This table holds the density, mean nearest-neighbour distance, band gap and birefringence that I calculated for 6 crystals that contain magnesium. The calculations were done with PBEsol in the unnamed plane-wave code.

| crystal | structure | density (g/cm³) | mean nearest-neighbour distance (Å) | band gap (eV) | birefringence, extraordinary less ordinary index |
|---|---|---|---|---|---|
| La2MgHfO6 | R-3 | 7.43 | 2.1220 | 4.296 | -0.107 |
| Mg4CdSe2S3 | R3m | 3.16 | 2.4753 | 2.055 | -0.007 |
| Mg4TeSe3 | Pm-3m | 4.41 | 2.7899 | 1.215 | 0.000 |
| Mg3ZnO4 | Pm-3m | 4.44 | 2.1144 | 2.221 | 0.000 |
| Mg3BeC2 | Pn-3m | 2.50 | 2.2532 | 0.656 | 0.000 |
| MgBe3SeS3 | R3m | 2.82 | 2.1624 | 1.363 | 0.024 |

- Sorting by band gap shows a tendency: the crystals with a larger band gap mostly have a higher density.
- Mg4CdSe2S3 and Mg4TeSe3 are an exception. Mg4CdSe2S3 has the larger band gap (2.055 eV against 1.215 eV). Yet its density is lower, at 3.16 g/cm³ against 4.41 g/cm³.
- Of all the crystals, La2MgHfO6 has the largest band gap, at 4.296 eV, and Mg3BeC2 has the smallest, at 0.656 eV.